Calculated volume per atom, Poisson's ratio and Debye temperature for crystals that contain tungsten

Values of volume per atom, Poisson's ratio and Debye temperature were calculated for 10 crystals that contain tungsten using SevenNet-0 in SevenNet and are tabulated here.

| crystal | structure | volume per atom (Å³) | Poisson's ratio | elastic Debye temperature (K) |
|---|---|---|---|---|
| WN | NiAs type | 10.31 | 0.353 | 442.38 |
| ZrHf3W2N6 | R3 | 11.22 | 0.314 | 415.79 |
| Ta5RuW4 | P4/mmm | 16.92 | 0.422 | 205.17 |
| Hf3WO8 | P1 | 11.69 | 0.313 | 377.64 |
| TaNbW2 | P4/mmm | 17.08 | 0.416 | 221.58 |
| TaWMoN3 | P3m1 | 10.58 | 0.374 | 420.98 |
| V2W3C5 | P-6m2 | 10.05 | 0.333 | 488.89 |
| WMo7N8 | Cm | 10.29 | 0.325 | 577.24 |
| CoW7 | C2/m | 15.65 | 0.446 | 185.98 |
| WMoO6 | P2_1 | 14.46 | 0.157 | 389.99 |

The volume per atom mostly decreases as the Debye temperature increases, with some exceptions. The tendency does not hold for TaNbW2 and CoW7. Although TaNbW2 has a higher Debye temperature (221.58 K against 185.98 K), its volume per atom is larger (17.08 Å³ against 15.65 Å³).